For 10 fluorine interstitials, the table gives the maximum gap near the Fermi level and defect formation energy as obtained from r2SCAN calculations carried out with VASP.

| crystal | crystal structure | defect | max. gap near the Fermi level (eV) | defect formation energy (eV) |
|---|---|---|---|---|
| ZrHf2GeO8 | I-42m | F interstitial, cell of 25 atoms | 4.3 | 0.9 |
| AlGaB4N6 | Pm | F interstitial, cell of 25 atoms | 3.2 | 3.0 |
| SiC | P6_3mc | F interstitial, cell of 49 atoms | 2.2 | 2.2 |
| ZnAl3GaCdO8 | R3m | F interstitial, cell of 29 atoms | 1.8 | 1.3 |
| InHO2 | Pmn2_1 | F interstitial, cell of 33 atoms | 1.7 | 1.0 |
| Mg2ZnCdO4 | P4/mmm | F interstitial, cell of 33 atoms | 1.5 | −0.3 |
| Al8Sb4As3P | C2 | F interstitial, cell of 33 atoms | 1.5 | −2.9 |
| Zn2CdTe3 | P3m1 | F interstitial, cell of 25 atoms | 1.4 | −2.0 |
| MnCO3 | R-3c | F interstitial, cell of 41 atoms | 1.4 | −0.7 |
| Y3Sc4N7 | C2/m | F interstitial, cell of 43 atoms | 0.7 | −0.6 |

Of the crystals listed, the F interstitial in AlGaB4N6 has the highest defect formation energy, 3.0 eV, and the F interstitial in Al8Sb4As3P the lowest, −2.9 eV. On the whole, the maximum gap near the Fermi level is larger where the defect formation energy is higher. An exception is found in the F interstitial in Y3Sc4N7 and the F interstitial in Al8Sb4As3P, where the crystal with the higher defect formation energy, the F interstitial in Y3Sc4N7 (−0.6 eV against −2.9 eV), has the smaller maximum gap near the Fermi level, 0.7 eV against 1.5 eV.

The defect energies refer to atoms exchanged with the pure elements, and the defects themselves are neutral.